## Computed bulk modulus, maximum zone-centre phonon frequency without LO shift and mean nearest-neighbour distance of selected crystals of space group R3m

For 10 crystals of space group R3m, the bulk modulus, maximum zone-centre phonon frequency without LO shift and mean nearest-neighbour distance given below were obtained from MACE-MPA-0+D3(BJ) calculations performed in MACE.

```
crystal      bulk modulus (GPa)  max. phonon at Γ, no LO shift (cm⁻¹)  mean nearest-neighbour distance (Å)
MgZn2CdO4                 117.0                                596.70                                2.002
ScZnInO4                  138.9                                584.58                                2.043
MgZn3CdO5                 119.3                                566.18                                1.999
ScInCdO4                  134.1                                556.75                                2.124
MgZn3CdS5                  69.5                                381.32                                2.358
MgZn3CdSe5                 55.9                                316.57                                2.490
MgZn3CdTe5                 47.1                                269.77                                2.685
InSe                       26.6                                221.74                                2.660
In5Sb2As3                  49.3                                213.13                                2.685
BiSb3Te3Se3                34.3                                185.55                                2.951
```

With 138.9 GPa, ScZnInO4 shows the highest bulk modulus of the crystals listed, whereas InSe shows the lowest bulk modulus, 26.6 GPa. Crystals with a higher maximum zone-centre phonon frequency without LO shift tend to have a higher bulk modulus. Comparing MgZn2CdO4 with ScInCdO4 gives a counterexample. The maximum zone-centre phonon frequency without LO shift of MgZn2CdO4 (596.70 cm⁻¹) exceeds that of ScInCdO4 (556.75 cm⁻¹), while the bulk modulus of MgZn2CdO4 (117.0 GPa) is lower than that of ScInCdO4 (134.1 GPa). A mean bulk modulus of 127.3 GPa is found for the 4 crystals that contain oxygen, against 47.1 GPa for the rest.